**Calculated distance to the site's neighbours, substitution energy and change in volume per atom of point defects in crystals that contain gallium**

Below are 8 point defects in crystals that contain gallium with their distance to the site's neighbours, substitution energy and change in volume per atom, all calculated with PBEsol using the unnamed code.

```
crystal    crystal structure                                                                 defect  mean distance to neighbours (Å)  substitution energy (eV)  change in volume (%)
GaSb             zinc blende                                             Na-doped, cell of 32 atoms                             2.86                      1.54                  1.66
Ba3Al3Ga2           P6_3/mmc                                             La-doped, cell of 32 atoms                             3.49                     −0.48                 −1.67
ThGa2                 P6/mmm  Si-doped, −0.75% biaxial strain in the (0001) plane, cell of 24 atoms                             2.41                      0.08                 −0.39
InGaZnO4                 R3m                                             Ir-doped, cell of 49 atoms                             2.06                      2.94                 −0.83
LaMgGa                 P-62m                                             Sn-doped, cell of 27 atoms                             3.26                     −0.41                  0.15
Ti5Ga4              P6_3/mcm                                             In-doped, cell of 36 atoms                             2.89                      0.65                  1.52
Ga6Sb5As                  Cm                                             Al-doped, cell of 36 atoms                             2.66                      0.01                  0.14
GaIn3P4                 Amm2                                             Fe-doped, cell of 32 atoms                             2.31                      1.83                 −0.78
```

Where the distance to the site's neighbours is larger, the substitution energy tends to be lower. Compare Na-doped GaSb and Si-doped ThGa2: Na-doped GaSb has the larger distance to the site's neighbours (2.86 Å, 2.41 Å), but the higher substitution energy (1.54 eV, 0.08 eV). Of these, Ir-doped InGaZnO4 has the highest substitution energy (2.94 eV) and La-doped Ba3Al3Ga2 the lowest substitution energy (−0.48 eV). Neutral defects only, with energies for exchange of atoms with the pure elements.